For 13 crystals that contain silicon I computed the volume per atom, density of states near the Fermi level and density using r2SCAN+rVV10 as implemented in VASP 6.6.1. The values are collected below. These results say nothing about whether each crystal can actually be made, and some exist only on paper.

| crystal | structure | volume per atom (Å³) | DOS within 0.2 eV of the Fermi level (states/eV per atom) | density (g/cm³) |
|---|---|---|---|---|
| NaAlSi | P4/nmm | 20.3 | 0.10 | 2.1 |
| Si3C | P-4m2 | 14.6 | 0.08 | 2.7 |
| ZrSi2C3 | P3m1 | 11.4 | 0.29 | 4.4 |
| GaSi | I-4m2 | 16.7 | 0.39 | 4.9 |
| CoSi2 | fluorite | 12.5 | 0.32 | 5.1 |
| Si3Ge2PbC2 | P3m1 | 16.4 | 0.15 | 5.8 |
| Zr3Ni2PdSi3 | P3m1 | 17.3 | 0.49 | 6.2 |
| NbSi | Cmmm | 15.8 | 0.48 | 6.4 |
| NiSi | Pmmn | 11.2 | 0.25 | 6.4 |
| MoSi | P2_13 | 14.3 | 0.62 | 7.2 |
| TaSi2 | fluorite | 18.1 | 0.62 | 7.2 |
| Hf2TiNiSi4 | Pm | 15.1 | 0.47 | 7.9 |
| Pt6Si2Ge | P31m | 15.0 | 0.16 | 16.0 |

There is no clear tendency linking the volume per atom to the density of states near the Fermi level among these crystals. The volume per atom ranges from 11.2 Å³ for NiSi to 20.3 Å³ for NaAlSi.